For 6 crystals that contain palladium, the minimum optical phonon frequency and heat capacity at 300 K were calculated with LDA, using VASP 6.6.1. The results are given in the following table. The mean atomic mass given in the table was not a result of the calculations but followed directly from the chemical formula.

| crystal | mean atomic mass (u) | min. optical phonon at Γ (cm⁻¹) | isobaric heat capacity at 300 K (J/(K·mol of atoms)) |
|---|---|---|---|
| Pd3Pb (Cu3Au type) | 131.62 | 97.62 | 24.99 |
| LiPd2Sn (Heusler) | 84.62 | 122.87 | 23.82 |
| LiPd2Ge (Heusler) | 73.10 | 132.86 | 23.61 |
| Li2PdSb (F-43m) | 60.52 | 138.65 | 23.10 |
| Li2AlPd (F-43m) | 36.82 | 211.60 | 21.92 |
| Be5Pd (F-43m) | 25.25 | 288.47 | 17.29 |

The heat capacity at 300 K was highest for Pd3Pb, at 24.99 J/(K·mol of atoms), and lowest for Be5Pd, at 17.29 J/(K·mol of atoms). The order of the crystals by mean atomic mass matched their order by heat capacity at 300 K in every position.